# Crystals that contain lead: band gaps

This table covers band gaps for 10 crystals that contain lead. The numbers come from calculations. They were run in FLEUR MaX-R8.1 with LDA. The crystal structures were relaxed beforehand with PBE+D3(BJ). The mean atomic mass is known from the formula alone. The calculations do not produce it.

\begin{tabular}{lrrr}
\hline
crystal & structure & band gap (eV) & mean atomic mass (u) \\
\hline
ZnPbF6 & P4/mmm & 0.00 & 48 \\
GePbP2 & P3m1 & 0.00 & 85 \\
Pb2CO2 & I-4m2 & 0.00 & 92 \\
HgPbO2 & Pmma & 0.00 & 110 \\
TaPbPCl & P3m1 & 0.00 & 114 \\
TiPbI6 & R3 & 0.77 & 127 \\
CdPb2I6 & P3m1 & 1.77 & 143 \\
HgPb2I6 & P3m1 & 1.16 & 153 \\
PbBi4Te7 & P-3m1 & 0.28 & 161 \\
HgPbTe2 & R3m & 0.18 & 166 \\
\hline
\end{tabular}

Split the table into two groups. The 3 crystals that contain iodine have a mean band gap of 1.23 eV. The rest average 0.07 eV. The band gap tends to follow the mean atomic mass. Crystals whose mean atomic mass is higher mostly have a band gap that is larger. Not every pair fits. HgPbTe2 has the higher mean atomic mass, 166 u compared with 143 u for CdPb2I6. Its band gap, 0.18 eV, is smaller than the 1.77 eV of CdPb2I6.